Listed below are the formation energy, net spin moment per atom, density and volume per atom of 15 crystals that contain iron, as calculated with PBE using GPAW.

```
crystal                    formation energy (eV/atom)  net moment per atom (μB)  density (g/cm³)  volume per atom (Å³)
Fe2NiPt (P2/m)                                 −0.069                       1.6            11.83                  12.8
MnFe3 (P4/mmm)                                  0.046                       1.8             8.12                  11.4
Fe2As (P-62m)                                  −0.044                       1.0             8.14                  12.7
FeCoNi2 (I-4m2)                                −0.034                       1.4             8.65                  11.1
FeNi2Pt (C2/m)                                 −0.079                       1.1            12.16                  12.6
FeNi (P4mm)                                    −0.037                       1.6             8.36                  11.4
K2FeAgF6 (Fm-3m)                               −2.220                       0.5             3.54                  16.7
FeSi (P6/mmm)                                  −0.297                       0.6             5.30                  13.1
FeCoB (Amm2)                                   −0.273                       1.0             7.79                   8.9
MnFe2Co9 (P4/mmm)                               0.041                       1.8             8.65                  11.2
LaFeS3 (cubic perovskite)                      −1.073                       0.5             4.99                  19.4
Fe5GeB2 (I4/mcm)                               −0.228                       1.2             7.54                  10.3
FeCoC2 (Pmc2_1)                                 0.536                       0.7             7.02                   8.2
FeCo (CsCl type)                               −0.068                       2.3             8.23                  11.6
MnFeNi2Ge2 (P-3m1)                             −0.194                       0.9             8.31                  12.4
```

The net spin moments per atom and densities in the table are broadly correlated: crystals with a larger net spin moment per atom mostly show a higher density. An exception to this trend is FeCo: its net spin moment per atom is larger than that of FeNi2Pt (2.3 μB vs 1.1 μB), yet its density is lower (8.23 g/cm³ vs 12.16 g/cm³). Fe5GeB2 and MnFeNi2Ge2 constitute a further exception. The net spin moment per atom of Fe5GeB2 (1.2 μB) is larger than that of MnFeNi2Ge2 (0.9 μB), but its density (7.54 g/cm³) is lower than that of MnFeNi2Ge2 (8.31 g/cm³).